### Calculated density and mean nearest-neighbour distance of crystals of space group R-3m

Below are the density and mean nearest-neighbour distance of 11 crystals of space group R-3m. They were calculated, not measured. The method was PET-MAD-S 1.6, and the program was UPET 0.3.1. Unlike the other columns, the mean atomic mass is fixed by the formula.

| crystal | density (g/cm³) | mean atomic mass (u) | mean nearest-neighbour distance (Å) |
|---|---|---|---|
| Pd3Pb2S2 | 9.1 | 114.0 | 2.527 |
| Na3Au3Sb2 | 7.5 | 112.9 | 2.929 |
| Ni3Sn2S2 | 6.9 | 68.2 | 2.326 |
| Zr2Ti3N5 | 6.2 | 39.6 | 2.174 |
| MgCdTe2 | 5.9 | 98.0 | 3.004 |
| Ga2TeS | 5.8 | 74.8 | 2.739 |
| Sc5Ga2N7 | 5.1 | 33.0 | 2.194 |
| Sc2GeTe4 | 4.9 | 96.1 | 2.817 |
| ZrTiS4 | 4.1 | 44.6 | 2.496 |
| LiTiO2 | 4.0 | 21.7 | 2.060 |
| Li5NCl2 | 1.8 | 15.0 | 2.188 |

In most pairs of crystals, the one with the higher mean atomic mass also has the larger mean nearest-neighbour distance. An exception appears with Pd3Pb2S2 and MgCdTe2. With 114.0 u, Pd3Pb2S2 has the higher mean atomic mass, while MgCdTe2 has 98.0 u. The mean nearest-neighbour distance of Pd3Pb2S2, 2.527 Å, is smaller than the 3.004 Å of MgCdTe2. The largest mean nearest-neighbour distance in the table belongs to MgCdTe2, with 3.004 Å. The smallest belongs to LiTiO2, with 2.060 Å.